## Bulk modulus, lattice parameter a and density, crystals with the Heusler structure

For 10 crystals with the Heusler structure, bulk modulus, lattice parameter a and density as calculated with PBEsol using SIESTA 5.4.2.

\begin{tabular}{lrrr}
\hline
crystal & bulk modulus (GPa) & a (Å) & density (g/cm³) \\
\hline
Mg2CdAu & 72 & 6.68 & 8.0 \\
RbLi2Sb & 26 & 7.35 & 3.7 \\
Lu2MgIn & 61 & 7.26 & 8.5 \\
LiCdAg2 & 80 & 6.46 & 8.3 \\
AlOs2Mo & 302 & 6.11 & 14.7 \\
ZnNi2Ge & 212 & 5.73 & 9.0 \\
LaMgAg2 & 65 & 7.12 & 7.0 \\
Mg2AgAu & 88 & 6.54 & 8.4 \\
NaLi2As & 38 & 6.40 & 2.8 \\
LaMg2Ag & 50 & 7.16 & 5.3 \\
\hline
\end{tabular}

- Of all entries, AlOs2Mo has the highest bulk modulus and RbLi2Sb the lowest bulk modulus, with 302 GPa and 26 GPa.
- Density and bulk modulus tend to rise together in this table.
- Lu2MgIn and Mg2CdAu go against this. Lu2MgIn has the higher density (8.5 g/cm³ against 8.0 g/cm³) but a lower bulk modulus (61 GPa against 72 GPa).